## Lattice parameter a and density of crystals of space group Pm-3n

This entry recorded the lattice parameter a and density of 9 crystals of space group Pm-3n. All values were calculated at the PW91 level with SIESTA 5.4.2.

| crystal | a (Å) | density (g/cm³) |
|---|---|---|
| Nb3Sn | 5.333 | 8.703 |
| Nb3Si | 5.123 | 7.579 |
| Mo3Si | 4.923 | 8.796 |
| Nb3Ge | 5.175 | 8.421 |
| MgO | 5.669 | 2.204 |
| V3Si | 4.718 | 5.720 |
| TaNb3 | 5.302 | 10.244 |
| Ta3Si | 5.131 | 14.038 |
| TaMo3 | 5.115 | 11.636 |

The largest lattice parameter a was calculated for MgO, at 5.669 Å, and the smallest lattice parameter a for V3Si, at 4.718 Å. The lattice parameter a of a crystal here gave no useful indication of its density. Down the group, the lattice parameter a rose at every step: Nb3Si 5.123 Å, Nb3Ge 5.175 Å, Nb3Sn 5.333 Å. With a lattice parameter a of 5.123 Å, Nb3Si was close to Ta3Si (5.131 Å), but its density of 7.579 g/cm³ differed clearly from the 14.038 g/cm³ of Ta3Si.